I calculated the gap between filled and empty levels, change in volume per atom and distance to the site's neighbours of 10 sulfur-doped crystals that contain oxygen with r2SCAN, using the unnamed plane-wave code, and the values are collected below.

| crystal | crystal structure | defect | gap between filled and empty levels (eV) | change in volume (%) | mean distance to neighbours (Å) |
|---|---|---|---|---|---|
| AlAgO2 | Pna2_1 | S-doped, cell of 32 atoms | 0.9 | 3.531 | 2.2492 |
| Ni2SiO4 | spinel | S-doped, cell of 28 atoms | 1.3 | 4.670 | 2.0841 |
| LuVO4 | I4_1/amd | S-doped, cell of 36 atoms | 2.5 | 2.939 | 2.0494 |
| GaAgO2 | Pna2_1 | S-doped, cell of 32 atoms | 0.4 | 2.791 | 2.2565 |
| KZn2BBr2O3 | R32 | S-doped, cell of 36 atoms | 4.0 | 0.166 | 1.8631 |
| CaMoO4 | I4_1/a | S-doped, cell of 24 atoms | 2.5 | 6.138 | 2.1732 |
| Ba3SnO | Pm-3m | S-doped, cell of 40 atoms | 0.0 | 3.737 | 2.9614 |
| ZrO2 | Pca2_1 | S-doped, cell of 24 atoms | 3.4 | 3.376 | 2.4376 |
| Zr2HfTiO8 | P2 | S-doped, cell of 48 atoms | 2.8 | 1.110 | 2.4350 |
| BiSeO | I4/mmm | S-doped, cell of 30 atoms | 0.7 | −0.815 | 2.2259 |

At the top of the range in change in volume per atom is S-doped CaMoO4 with 6.138 %, at the bottom S-doped BiSeO with −0.815 %. Knowing the gap between filled and empty levels of a crystal here says little about its change in volume per atom.